### Computed density, formation energy, lattice parameter c and mean nearest-neighbour distance for a set of crystals of space group R-3c

For 10 crystals of space group R-3c, the density, formation energy, lattice parameter c and mean nearest-neighbour distance listed here were obtained from calculations with HSE06, carried out in VASP 6.6.1.

```json
[
  {"crystal": "LaAlS3", "density (g/cm³)": 4.29, "formation energy (eV/atom)": -1.718, "c (Å)": 15.44, "mean nearest-neighbour distance (Å)": 2.4830},
  {"crystal": "SrHfO3", "density (g/cm³)": 7.69, "formation energy (eV/atom)": -3.551, "c (Å)": 14.08, "mean nearest-neighbour distance (Å)": 2.1637},
  {"crystal": "SrSnO3", "density (g/cm³)": 6.37, "formation energy (eV/atom)": -2.313, "c (Å)": 13.91, "mean nearest-neighbour distance (Å)": 2.1475},
  {"crystal": "LaScO3", "density (g/cm³)": 5.80, "formation energy (eV/atom)": -3.713, "c (Å)": 13.87, "mean nearest-neighbour distance (Å)": 2.1444},
  {"crystal": "In2O3", "density (g/cm³)": 7.24, "formation energy (eV/atom)": -1.653, "c (Å)": 14.59, "mean nearest-neighbour distance (Å)": 2.1281},
  {"crystal": "LaAlO3", "density (g/cm³)": 6.56, "formation energy (eV/atom)": -3.500, "c (Å)": 13.07, "mean nearest-neighbour distance (Å)": 2.0192},
  {"crystal": "AlBiO3", "density (g/cm³)": 8.84, "formation energy (eV/atom)": -2.100, "c (Å)": 12.91, "mean nearest-neighbour distance (Å)": 1.9992},
  {"crystal": "Ga2O3", "density (g/cm³)": 6.44, "formation energy (eV/atom)": -1.963, "c (Å)": 13.46, "mean nearest-neighbour distance (Å)": 1.9258},
  {"crystal": "CdSiO3", "density (g/cm³)": 6.83, "formation energy (eV/atom)": -1.969, "c (Å)": 12.42, "mean nearest-neighbour distance (Å)": 1.8970},
  {"crystal": "Al2O3", "density (g/cm³)": 4.00, "formation energy (eV/atom)": -3.197, "c (Å)": 12.98, "mean nearest-neighbour distance (Å)": 1.8543}
]
```

For the crystals listed, knowledge of the lattice parameter c gives little indication of the density. A similar lattice parameter c, 12.91 Å for AlBiO3 and 12.98 Å for Al2O3, is accompanied here by a distinct difference in density, 8.84 g/cm³ as compared with 4.00 g/cm³.